This table holds calculated minimum direct gap and lattice parameter a for 6 crystals of space group R-3m. I ran the calculations in Quantum ESPRESSO at the PBEsol+U level. The mean atomic mass in the table is not a calculated result. It follows from the formula.

```json
[
  {"crystal": "InCuO2", "minimum direct gap (eV)": 1.3, "a (Å)": 3.302, "mean atomic mass (u)": 52.59},
  {"crystal": "ScAuO2", "minimum direct gap (eV)": 1.8, "a (Å)": 3.212, "mean atomic mass (u)": 68.48},
  {"crystal": "GaCuO2", "minimum direct gap (eV)": 2.4, "a (Å)": 2.981, "mean atomic mass (u)": 41.32},
  {"crystal": "ScAgO2", "minimum direct gap (eV)": 2.7, "a (Å)": 3.189, "mean atomic mass (u)": 46.21},
  {"crystal": "CuScO2", "minimum direct gap (eV)": 2.8, "a (Å)": 3.205, "mean atomic mass (u)": 35.12},
  {"crystal": "LiScO2", "minimum direct gap (eV)": 3.9, "a (Å)": 3.178, "mean atomic mass (u)": 20.97}
]
```

In most pairs of crystals, the one with the higher mean atomic mass has the smaller minimum direct gap. The tendency does not hold for ScAuO2 and InCuO2. The mean atomic mass of ScAuO2 is higher (68.48 u against 52.59 u), but its minimum direct gap (1.8 eV) is larger than that of InCuO2 (1.3 eV). The minimum direct gap ranges from 1.3 eV for InCuO2 to 3.9 eV for LiScO2.